# Calculated minimum direct gaps, crystals that contain gallium

We calculate minimum direct gaps for 18 crystals that contain gallium with LAK, running VASP 6.6.1, and list the results below. Before these calculations, another method, PBE, relaxes the crystal structures. The column of mean atomic mass comes from the chemical formula alone.

| crystal | structure | mean atomic mass (u) | minimum direct gap (eV) |
|---|---|---|---|
| AlGa2InSb4 | Pmm2 | 96 | 0.317 |
| Ga4In2As3P3 | P3m1 | 69 | 0.381 |
| Ga4BiP3 | P-4m2 | 73 | 0.419 |
| CaGa2As2 | R-3m | 66 | 0.419 |
| Al2GaSb2As | P3m1 | 74 | 0.709 |
| GaInN2 | Pmc2_1 | 53 | 1.044 |
| YGa3N4 | P-6m2 | 44 | 1.294 |
| Ga4As3P | R3m | 67 | 1.334 |
| Cs2GaTlI3F3 | R3m | 98 | 1.600 |
| Y3GaN4 | P3m1 | 49 | 1.717 |
| Ga2Se3 | Cc | 75 | 1.744 |
| Y2Sc2GaN5 | R3m | 41 | 1.770 |
| Al2Ga2AsP3 | Amm2 | 45 | 2.188 |
| Al3Ga3AsP5 | Pmm2 | 43 | 2.207 |
| GaN | zinc blende | 42 | 2.340 |
| AlGa2InO6 | R3 | 38 | 3.474 |
| LuAlGa2O6 | R3 | 44 | 4.540 |
| ScAlGa2O6 | R3 | 31 | 4.896 |

The minimum direct gap and the mean atomic mass tend to move in opposite directions: a larger minimum direct gap usually comes with a lower mean atomic mass. Cs2GaTlI3F3 and CaGa2As2 do not fit the tendency. With the larger minimum direct gap (1.600 eV against 0.419 eV), Cs2GaTlI3F3 still has the higher mean atomic mass (98 u against 66 u). Likewise, the comparison of Ga2Se3 with GaInN2 runs against the tendency. Ga2Se3 has the larger minimum direct gap, 1.744 eV compared with 1.044 eV, but its mean atomic mass of 75 u is higher than the 53 u we compute for GaInN2. The minimum direct gap is largest for ScAlGa2O6 (4.896 eV) and smallest for AlGa2InSb4 (0.317 eV). The 3 crystals that contain oxygen have a mean minimum direct gap of 4.303 eV. The others average 1.299 eV. The minimum direct gap hardly separates Ga2Se3 (1.744 eV) from Y2Sc2GaN5 (1.770 eV). The mean atomic mass does, with 75 u against 41 u.